Here are 10 crystals that contain tantalum with their elastic constant C12, density, elastic constant C44 and formation energy. Every value was computed with PET-OMAD-S, and the runs were done in UPET.

| crystal | C12 (GPa) | density (g/cm³) | C44 (GPa) | formation energy (eV/atom) |
|---|---|---|---|---|
| TiTaCu2 (P-6m2) | 175.5 | 10.2 | 35.8 | 0.1723 |
| TaB2 (P6/mmm) | 123.1 | 12.4 | 222.2 | -0.7194 |
| Ta3Al2W3 (R32) | 139.9 | 14.8 | 110.6 | -0.0983 |
| Ta2NbRu3 (P4/mmm) | 125.1 | 13.5 | 67.8 | -0.2725 |
| TaW2N3 (P-6m2) | 206.8 | 15.9 | 116.6 | -0.6541 |
| TaAlAgRu (F-43m) | 186.9 | 11.2 | 57.9 | -0.1116 |
| Ta6Si2B (P-62m) | 138.5 | 14.1 | 121.3 | -0.5625 |
| Ta3Ge5 (P4/mmm) | 199.7 | 11.4 | 52.0 | 0.1266 |
| TaNbN2 (P321) | 209.4 | 11.1 | 187.3 | -1.3110 |
| Ta5In3 (Im-3m) | 184.8 | 14.0 | 100.7 | 0.2812 |

The highest elastic constant C12 belongs to TaNbN2 and the lowest elastic constant C12 to TaB2, with 209.4 GPa and 123.1 GPa respectively. Across this set, knowing the density of a crystal says little about its elastic constant C12. A nearly equal density, 14.1 g/cm³ for Ta6Si2B and 14.0 g/cm³ for Ta5In3, does not mean a similar elastic constant C12: here it is 138.5 GPa against 184.8 GPa.